Computed change in volume per atom and maximum gap near the Fermi level for tantalum-doped crystals

Below are calculated values for 7 tantalum-doped crystals. The table gives the change in volume per atom and maximum gap near the Fermi level, computed with PBE+D3(BJ) in the unnamed plane-wave code.

```
crystal       crystal structure                      defect  change in volume (%)  max. gap near the Fermi level (eV)
W4SeS7                     P3m1  Ta-doped, cell of 48 atoms                   0.1                                0.51
WMo3S8                       Cm  Ta-doped, cell of 48 atoms                  -0.2                                0.60
Zr2TiSnN4Cl4               Fmm2  Ta-doped, cell of 36 atoms                  -0.3                                0.88
Mo4Se5S3                     Cm  Ta-doped, cell of 24 atoms                   0.4                                0.56
W4Te3S5                      Cm  Ta-doped, cell of 24 atoms                   0.4                                0.51
W2MoS6                       Cm  Ta-doped, cell of 36 atoms                  -0.1                                0.79
WMoSe2S2                   P3m1  Ta-doped, cell of 24 atoms                   0.5                                0.52
```

With almost equal maximum gaps near the Fermi level (0.51 eV and 0.52 eV), Ta-doped W4SeS7 and Ta-doped WMoSe2S2 still differ clearly in change in volume per atom: 0.1 % against 0.5 %. The maximum gap near the Fermi level and the change in volume per atom tend to move in opposite directions. A larger maximum gap near the Fermi level usually comes with a smaller change in volume per atom. An exception to the trend: Ta-doped Mo4Se5S3 has a larger maximum gap near the Fermi level than Ta-doped W4SeS7 (0.56 eV against 0.51 eV), but a larger change in volume per atom (0.4 % against 0.1 %).